Crystals of space group Cm: mean nearest-neighbour distance, band gap and formation energy

The table lists the mean nearest-neighbour distance, band gap and formation energy of 8 crystals of space group Cm, calculated with revPBE in SIESTA.

```
crystal    mean nearest-neighbour distance (Å)  band gap (eV)  formation energy (eV/atom)
AlGa5Bi6                                  2.82           0.00                        0.00
AlGa5P6                                   2.41           1.41                       −0.46
AlGa5N6                                   1.96           2.03                       −0.65
AlGa5Sb6                                  2.72           0.00                       −0.19
Lu2TaAsO8                                 1.96           2.22                       −2.57
Cd4TeSeS2                                 2.63           0.57                       −0.59
AlGa5As6                                  2.52           0.31                       −0.39
ScTa2GaO8                                 1.92           3.54                       −2.67
```

In most cases, the mean nearest-neighbour distance is smaller where the band gap is larger. Cd4TeSeS2 has a larger band gap than AlGa5As6 (0.57 eV against 0.31 eV). Its mean nearest-neighbour distance is nevertheless larger: 2.63 Å against 2.52 Å. The largest mean nearest-neighbour distance belongs to AlGa5Bi6, at 2.82 Å. The smallest mean nearest-neighbour distance belongs to ScTa2GaO8, at 1.92 Å. Band gaps from revPBE are typically underestimated relative to measurement. Calculations of this kind say nothing about synthesis. Some of the crystals listed exist only on paper.